# Table of Young's modulus, density and elastic constant C11 for crystals of space group P4/mmm

Calculated Young's modulus, density and elastic constant C11 (method PET-OMat-S, code UPET) are tabulated for 11 crystals of space group P4/mmm.

| crystal | Young's modulus (GPa) | density (g/cm³) | C11 (GPa) |
|---|---|---|---|
| Sr2ZrTaO6 | 193.8 | 6.449 | 331.0 |
| BaNa2NCl | 48.6 | 3.099 | 59.9 |
| Fe5Ni2Pt3 | 246.9 | 12.969 | 352.7 |
| La2CuPd | 34.2 | 7.529 | 79.4 |
| CaZnSn2 | 49.6 | 5.767 | 63.6 |
| Cs2HgPbBr6 | 21.4 | 4.780 | 38.4 |
| FeNi6Sb | 195.3 | 9.178 | 257.9 |
| NbCo2Ru | 293.3 | 9.922 | 324.1 |
| CoCu2Ag | 122.5 | 9.291 | 216.1 |
| Al5RhMo2 | 173.5 | 5.899 | 217.2 |
| AlInCo6N2 | 224.8 | 7.998 | 323.8 |

- The highest Young's modulus belongs to NbCo2Ru and the lowest Young's modulus to Cs2HgPbBr6.
- Across the table, elastic constant C11 and Young's modulus largely rise together.
- Sr2ZrTaO6 and AlInCo6N2 do not follow this: Sr2ZrTaO6 has the higher elastic constant C11 (331.0 GPa against 323.8 GPa), but its Young's modulus is lower (193.8 GPa against 224.8 GPa).
- Averaged over the 3 crystals that contain cobalt, the Young's modulus is 213.5 GPa, against 120.4 GPa for the rest.